# Calculated density of states near the Fermi level and distance to the site's neighbours of point defects in crystals that contain platinum

For 14 point defects in crystals that contain platinum, the density of states near the Fermi level and distance to the site's neighbours come from calculations with PBE in CP2K 2026.2. The table collects them.

```
crystal     crystal structure    defect  DOS within 0.4 eV of the Fermi level (states/eV per atom)  mean distance to neighbours (Å)
BaPtP                   P2_13    25% Te                                                      0.440                             2.79
CoPtSi2                Pmc2_1  6.25% In                                                      0.297                             2.66
Ti2PtIrSi4                 Pm  12.5% Sc                                                      0.483                             2.69
PtBi2                    P31m  5.56% Pb                                                      0.436                             2.83
ZnAu5Pt6                P-6m2    20% Ag                                                      0.540                             2.86
Ni3PtSi4                 P4mm  16.7% Co                                                      0.225                             2.52
PtSb2                    Pa-3  12.5% Bi                                                      0.228                             2.83
LaPt2Si2               P4/nmm  12.5% Pd                                                      0.475                             2.55
Ni5Pt3Si4                P3m1  8.33% Bi                                                      0.412                             2.84
Pt2SiGe                P2_1/m  6.25% Zn                                                      0.311                             2.78
NiPtSi2                Pmn2_1  6.25% In                                                      0.300                             2.70
PtAs                NiAs type  6.25% Ge                                                      0.520                             2.62
PtSi                     Pnma    25% Ge                                                      0.260                             2.70
Pt3Ge2                   Cmcm    25% Bi                                                      0.406                             2.83
```

Across these crystals, the distance to the site's neighbours says little about the density of states near the Fermi level. A similar distance to the site's neighbours does not mean a similar density of states near the Fermi level. PtSb2 with 12.5% Bi has 2.83 Å and Ni5Pt3Si4 with 8.33% Bi has 2.84 Å, but their densities of states near the Fermi level are 0.228 states/eV per atom and 0.412 states/eV per atom. The 8 crystals that contain silicon have a mean distance to the site's neighbours of 2.68 Å. The others have a mean of 2.79 Å.